For each of 7 crystals of space group Cmm2 that contain oxygen, the table shows the volume per atom and net spin moment per atom. These figures were computed with PBEsol, using VASP.

```
crystal    volume per atom (Å³)  net moment per atom (μB)
Zr2NbVO8                 11.783                      0.17
Hf2NbVO8                 11.604                      0.17
TaNb2VO8                 11.307                      0.26
HfTi2MoO8                11.071                      0.17
TaIr2RuO8                10.892                      0.02
HfTi2VO8                 10.686                      0.08
Ti2NbVO8                 10.573                      0.16
```

The net spin moment per atom mostly follows the volume per atom. A larger volume per atom usually comes with a larger net spin moment per atom. Zr2NbVO8 and TaNb2VO8 go against this. Although Zr2NbVO8 has the larger volume per atom of the two (11.783 Å³ and 11.307 Å³), its net spin moment per atom of 0.17 μB is smaller than the 0.26 μB of TaNb2VO8. Likewise, TaIr2RuO8 has a larger volume per atom than Ti2NbVO8 (10.892 Å³ against 10.573 Å³), while its net spin moment per atom is smaller (0.02 μB against 0.16 μB). Replacing one element by the next one down its group gives no steady change in the volume per atom: Ti2NbVO8 10.573 Å³, Zr2NbVO8 11.783 Å³, Hf2NbVO8 11.604 Å³.